Fermi velocity, density of states near the Fermi level and volume per atom computed for crystals of space group R-3m that contain silver

Calculations with PBE in SIESTA were carried out for 10 crystals of space group R-3m that contain silver, and the resulting Fermi velocity, density of states near the Fermi level and volume per atom are tabulated below.

| crystal | mean Fermi velocity (×10⁵ m/s) | DOS within 0.2 eV of the Fermi level (states/eV per atom) | volume per atom (Å³) |
|---|---|---|---|
| NbAg | 5.38 | 0.92 | 17.94 |
| FeAg | 3.87 | 0.89 | 15.30 |
| CoAg3 | 4.27 | 0.73 | 16.39 |
| BaInAg2 | 4.99 | 0.66 | 29.49 |
| BaGaAg2 | 5.22 | 0.60 | 27.37 |
| BaAlAg2 | 5.59 | 0.58 | 27.35 |
| Ag2PSe | 6.61 | 0.51 | 19.48 |
| SrGaAg2 | 6.87 | 0.51 | 25.06 |
| LiAg | 10.27 | 0.32 | 16.37 |
| Ag3Au | 13.35 | 0.26 | 18.00 |

The density of states near the Fermi level ranges from 0.26 states/eV per atom for Ag3Au to 0.92 states/eV per atom for NbAg. Where the density of states near the Fermi level is higher, the Fermi velocity is usually lower. NbAg does not follow this tendency. Compared with CoAg3, it has the higher density of states near the Fermi level (0.92 states/eV per atom against 0.73 states/eV per atom), but the higher Fermi velocity (5.38 ×10⁵ m/s against 4.27 ×10⁵ m/s). Along BaAlAg2 0.58 states/eV per atom, BaGaAg2 0.60 states/eV per atom, BaInAg2 0.66 states/eV per atom, where only one element changes down a group, the density of states near the Fermi level increases at every step.